Computed band gap and effective electron mass: crystals that contain scandium

Listed below are 12 crystals that contain scandium together with their band gap and effective electron mass. All values were calculated with PBE using SIESTA 5.4.2. The crystal structures had been relaxed with r2SCAN before these calculations.

```
crystal     structure  band gap (eV)  electron mass (mₑ)
ScAlO3            R3c          4.665               3.256
ScBiO4            I-4          2.188               2.490
ScAlSi2O7          C2          4.526               2.132
ScNbO4         Cmc2_1          3.019               1.526
NaScHf2O6        Amm2          3.249               0.680
Ba2ScTaO6        Amm2          1.472               0.630
Sc2AlIn2N5       C2/m          1.551               0.519
Sc2Al2InN5       C2/c          1.509               0.462
Sc3InN4        P2_1/m          0.830               0.445
ScTaSn2O6        Amm2          2.295               0.388
YScIn2N4         P4mm          0.614               0.297
Sc3AlInN5        Cmcm          0.471               0.277
```

Among the listed crystals, the effective electron mass is largest for ScAlO3, at 3.256 mₑ, and smallest for Sc3AlInN5, at 0.277 mₑ. A tendency can be seen for the band gap to be larger in crystals whose effective electron mass is larger. Ba2ScTaO6 and ScTaSn2O6 go against this. Although the effective electron mass of Ba2ScTaO6 (0.630 mₑ) is larger than that of ScTaSn2O6 (0.388 mₑ), a smaller band gap is obtained for Ba2ScTaO6: 1.472 eV against 2.295 eV. A mean effective electron mass of 0.400 mₑ is found for the 5 crystals that contain indium, compared with 1.586 mₑ for the rest.

It is known that PBE tends to give band gaps smaller than the measured values.